Listed here are 12 crystals of space group Pm that contain oxygen with their formation energy, volume per atom and density, calculated at the r2SCAN+rVV10 level using the unnamed code.

\begin{tabular}{lrrr}
\hline
crystal & formation energy (eV/atom) & volume per atom (Å³) & density (g/cm³) \\
\hline
TiV4RuW2O20 & -2.231 & 15.0 & 4.116 \\
WMo3O12 & -2.117 & 12.3 & 5.590 \\
ReMo3O12 & -1.965 & 12.1 & 5.693 \\
CrMo3O12 & -1.942 & 12.1 & 4.553 \\
CrWO6 & -1.910 & 14.3 & 4.814 \\
CrMoO6 & -1.829 & 14.2 & 3.574 \\
SrPb3O4 & -1.695 & 18.1 & 8.873 \\
CrMoSO5 & -1.569 & 16.7 & 3.234 \\
CrTeO6 & -1.122 & 13.7 & 4.162 \\
Pb4SO3 & -0.977 & 22.1 & 8.546 \\
Ge4TeSeO2 & -0.520 & 20.7 & 5.314 \\
Ge4TeSeSO & -0.330 & 22.6 & 5.006 \\
\hline
\end{tabular}

Where one crystal has a larger volume per atom than another, its formation energy is in most cases higher too. Compared with CrMo3O12, TiV4RuW2O20 has a larger volume per atom, 15.0 Å³ against 12.1 Å³. Its formation energy, however, is lower: -2.231 eV/atom for TiV4RuW2O20 and -1.942 eV/atom for CrMo3O12.